The table lists the ionisation energy, band gap and electron affinity of 6 films that contain hydrogen, calculated with LDA in Quantum ESPRESSO. Structure relaxation was done earlier, with PBEsol.

| crystal | crystal structure | film | ionisation energy (eV) | band gap (eV) | electron affinity (eV) |
|---|---|---|---|---|---|
| NaAgH2F4(010) | C2/m | 8.8 Å | 6.1 | 2.5 | 3.6 |
| Rb2CaH4(001) | I4/mmm | 21.9 Å | 4.2 | 2.8 | 1.4 |
| SiGe3H(010) | – | 13 Å, H-capped, H at the surface | 4.4 | 0.2 | 4.2 |
| Ge4H(111) | – | 13 Å, H-capped, H at the surface | 4.5 | 0.2 | 4.3 |
| Ca2HN(10-10) | P-3m1 | 15.0 Å | 2.2 | 0.6 | 1.6 |
| NaHO(010) | P2_1/m | 10.1 Å | 4.3 | 2.6 | 1.7 |

The electron affinity mostly runs against the band gap. A crystal whose band gap is larger usually has a smaller electron affinity. An exception appears with NaAgH2F4(010), whose band gap of 2.5 eV exceeds that of Ca2HN(10-10) (0.6 eV). Its electron affinity, 3.6 eV, is nevertheless larger than that of Ca2HN(10-10), 1.6 eV.